## Minimum direct gaps for a set of crystals of two elements

Below are minimum direct gaps of 14 crystals of two elements. They come from PBEsol+D3 calculations run in GPAW. The geometries used here were relaxed with r2SCAN+D3(BJ) first. The mean atomic mass column is derived from the formula alone.

```json
[
  {"crystal": "InSe (P6_3/mmc)", "mean atomic mass (u)": 96.9, "minimum direct gap (eV)": 0.35},
  {"crystal": "InTe (P-6m2)", "mean atomic mass (u)": 121.2, "minimum direct gap (eV)": 0.24},
  {"crystal": "H11C19 (P2_1/c)", "mean atomic mass (u)": 8.0, "minimum direct gap (eV)": 1.39},
  {"crystal": "BiSe2 (C2/m)", "mean atomic mass (u)": 122.3, "minimum direct gap (eV)": 0.66},
  {"crystal": "H2O (I4_1/amd)", "mean atomic mass (u)": 6.0, "minimum direct gap (eV)": 5.75},
  {"crystal": "BeSe (P-3m1)", "mean atomic mass (u)": 44.0, "minimum direct gap (eV)": 4.03},
  {"crystal": "BiS2 (C2/m)", "mean atomic mass (u)": 91.0, "minimum direct gap (eV)": 1.20},
  {"crystal": "AsS (C2/c)", "mean atomic mass (u)": 53.5, "minimum direct gap (eV)": 1.68},
  {"crystal": "In2Te5 (Cmc2_1)", "mean atomic mass (u)": 123.9, "minimum direct gap (eV)": 0.90},
  {"crystal": "GaTe (C2/m)", "mean atomic mass (u)": 98.7, "minimum direct gap (eV)": 0.94},
  {"crystal": "H4C5 (P2_1/c)", "mean atomic mass (u)": 7.1, "minimum direct gap (eV)": 3.16},
  {"crystal": "InSe (P-6m2)", "mean atomic mass (u)": 96.9, "minimum direct gap (eV)": 0.30},
  {"crystal": "BeTe (P-3m1)", "mean atomic mass (u)": 68.3, "minimum direct gap (eV)": 2.47},
  {"crystal": "InS (P-6m2)", "mean atomic mass (u)": 73.4, "minimum direct gap (eV)": 0.71}
]
```

Crystals with a higher mean atomic mass mostly have a smaller minimum direct gap. One exception involves In2Te5 and InSe (P-6m2). Of the two, In2Te5 has the higher mean atomic mass, 123.9 u to 96.9 u. Its minimum direct gap, at 0.90 eV, is larger than the 0.30 eV of InSe (P-6m2).